Table of densities of states near the Fermi level for crystals of four elements

For 18 crystals of four elements, densities of states near the Fermi level were calculated with r2SCAN+rVV10 in VASP 6.6.1 and are given in the table. Before these calculations, the structures had been relaxed with PBEsol. Unlike the other columns, the mean atomic mass followed directly from the formula.

| crystal | structure | mean atomic mass (u) | DOS within 0.2 eV of the Fermi level (states/eV per atom) |
|---|---|---|---|
| TiCr3Al2C2 | P3m1 | 35.2 | 0.537 |
| SrNiCO2 | P4/mmm | 38.1 | 0.295 |
| Ti2Mo2CN | I-4m2 | 52.3 | 0.775 |
| Cr2FeRuN | P4/mmm | 55.0 | 1.108 |
| Si3SnPbC3 | P3m1 | 55.8 | 0.214 |
| TiNbAl2Cu4 | Pmm2 | 56.1 | 0.671 |
| HfTi3CN | Amm2 | 58.0 | 0.497 |
| TiRuMo2N2 | Imm2 | 61.5 | 0.489 |
| KLaIrO4 | I4mm | 62.0 | 0.517 |
| MgCd2Sn2S5 | Imm2 | 64.7 | 0.110 |
| InBSbN | R3m | 65.3 | 0.113 |
| Co3Pd3Si2Ge | P-6 | 69.4 | 0.443 |
| TiNbAl2Rh4 | Pmm2 | 75.8 | 0.651 |
| CoNiPd2Ge4 | Pm | 77.6 | 0.299 |
| Zr3GaMo3Sn | R3 | 93.7 | 1.032 |
| HfAlTlP2 | P-4m2 | 94.4 | 0.730 |
| Zn4CdAu2Pt | R-3m | 120.4 | 0.252 |
| AlCd3Pt3As | Pmm2 | 128.0 | 0.268 |

The density of states near the Fermi level ranged from 0.110 states/eV per atom for MgCd2Sn2S5 to 1.108 states/eV per atom for Cr2FeRuN. Sorting by density of states near the Fermi level gave no clear order in mean atomic mass.

Of the crystals listed, 3 contain cadmium. Their mean density of states near the Fermi level was 0.210 states/eV per atom, that of the others 0.558 states/eV per atom. SrNiCO2 and CoNiPd2Ge4 had nearly the same density of states near the Fermi level (0.295 states/eV per atom and 0.299 states/eV per atom) but clearly different mean atomic mass: 38.1 u against 77.6 u. Whether every crystal listed here can actually be made was not established by these calculations. Some are known only as calculated structures.